# Films with (11-20) faces that contain bismuth, with calculated work function and mean nearest-neighbour distance

The data cover 12 films with (11-20) faces that contain bismuth. Their work function and mean nearest-neighbour distance were computed in GPAW at the PBE level.

| crystal | crystal structure | film | work function (eV) | mean nearest-neighbour distance (Å) |
|---|---|---|---|---|
| Sn2Bi3(11-20) | – | 12 Å, Sn at the surface | 4.0 | 3.02 |
| Bi(11-20) | – | 9 Å, Bi at the surface | 4.1 | 3.07 |
| SnBi(11-20) | – | 9 Å, Sn at the surface | 4.2 | 3.01 |
| GaInBi2(11-20) | R-3m | 4.3 Å | 4.3 | 2.86 |
| VMnBi2(11-20) | P-3m1 | 6.3 Å | 4.2 | 2.76 |
| In2Bi(11-20) | P6_3/mmc | 8.3 Å | 3.7 | 3.19 |
| Mn2BiSb(11-20) | P-6m2 | 6.3 Å | 4.2 | 2.75 |
| Al2BiAs(11-20) | R3m | 6.4 Å | 4.7 | 2.55 |
| MnBi(11-20) | NiAs type | 6.5 Å | 4.1 | 2.82 |
| In2Bi3(11-20) | – | 12 Å, In at the surface | 3.8 | 3.09 |
| GeBi(11-20) | – | 9 Å, Ge at the surface | 4.3 | 2.67 |
| Ba2AgAuBi2(11-20) | P-6m2 | 7.5 Å | 3.6 | 3.03 |

The mean nearest-neighbour distance mostly falls as the work function rises. Crystals with a larger work function usually show a smaller mean nearest-neighbour distance. Against the trend, the mean nearest-neighbour distance of GaInBi2(11-20) is larger than that of Mn2BiSb(11-20), at 2.86 Å against 2.75 Å. This holds although the work function of GaInBi2(11-20) is larger, at 4.3 eV against 4.2 eV. The largest value of the mean nearest-neighbour distance is 3.19 Å, for In2Bi(11-20). The smallest is 2.55 Å, for Al2BiAs(11-20).